# Calculated work function and density of states near the Fermi level of films that contain silicon

The table below lists the work function and density of states near the Fermi level of 11 films that contain silicon, as calculated with PBE in GPAW. All structures had first been relaxed with PBEsol, and the calculations were then done on them.

```
crystal          crystal structure                    film  work function (eV)  DOS within 0.2 eV of the Fermi level (states/eV per atom)
TiTaCo2Si2(100)             Pmn2_1                   5.5 Å               4.517                                                        0.9
TaPtSi2(100)                Pmn2_1                   3.5 Å               4.439                                                        0.8
ZrSi2(001)                    Fddd                   6.7 Å               3.519                                                        0.7
TaSi2(0001)                 P6_422                  13.1 Å               4.194                                                        0.6
ZrTiSi2(100)                Pmn2_1                   5.6 Å               3.862                                                        0.5
Ti2Ga3Si3(100)                   –  8 Å, Si at the surface               4.439                                                        0.5
Hf2Si3Ge(100)                   C2                   8.8 Å               4.022                                                        0.4
LaCu2Si2(100)               I4/mmm                   4.1 Å               3.732                                                        0.4
NiSi(010)                     Pmmn                  11.5 Å               4.888                                                        0.3
Si3C(11-20)                    R3m                  10.2 Å               4.702                                                        0.3
Si2GeC(11-20)                 P3m1                   3.4 Å               4.421                                                        0.1
```

In this table, density of states near the Fermi level and work function show no clear relation to each other. The mean density of states near the Fermi level is 0.8 states/eV per atom for the 3 crystals that contain tantalum and 0.4 states/eV per atom for the rest of the table.